## Point defects in crystals that contain copper and their distance to the site's neighbours and change in volume per atom

In this section we compare 17 point defects in crystals that contain copper. With CHGNet 0.3.0 in the chgnet package, we calculate their distance to the site's neighbours and change in volume per atom, which the table lists.

```
crystal     crystal structure                                              defect  mean distance to neighbours (Å)  change in volume (%)
SrCu2O2              I4_1/amd                                               25% N                            1.805                  -0.2
VMnCuO4                  Cmcm                          Sn-doped, cell of 28 atoms                            1.991                   2.2
BaCu3O4                  Cmmm                          Fe-doped, cell of 32 atoms                            2.003                   0.7
YCuO2                    R-3m                                            14.3% Cd                            2.071                   0.8
SrCu2O3                  Cmmm                                             5.56% F                            2.133                   0.9
NiCu2                fluorite                          Ga-doped, cell of 24 atoms                            2.358                   0.2
ZnCu2GeTe4                I-4     25% Co, +0.8% biaxial strain in the (001) plane                            2.425                  -1.8
MgCu2                    R-3m   6.25% Fe, −1.5% biaxial strain in the (111) plane                            2.485                   0.0
GaCuSeS                    Cc    25% Cd, +0.75% biaxial strain in the (001) plane                            2.599                   4.6
CuPd                CsCl type                                            3.12% Pt                            2.694                   0.5
Ga2Cu                  P4/mmm  12.5% Pt, −0.75% biaxial strain in the (001) plane                            2.716                   0.9
SrCu4As2                 R-3m                                              25% Si                            2.717                  -1.3
Cu3Ag                  P4/mmm     4.17% Au, −2% biaxial strain in the (001) plane                            2.726                   1.5
Cr4AlCuSe8              F-43m                                             12.5% I                            2.779                   4.6
Ti2Al3Cu                   Cm                                            8.33% Zn                            2.788                  -0.3
Hf2Cu                  I4/mmm     10% Zr, −0.8% biaxial strain in the (001) plane                            3.043                   0.4
CuBiSeO                P4/nmm                          Br-doped, cell of 32 atoms                            3.227                   3.1
```

The distance to the site's neighbours does not follow the change in volume per atom in any clear way here. If we split the table, the 3 crystals that contain selenium reach a mean change in volume per atom of 4.1 %, and the rest reach 0.3 %.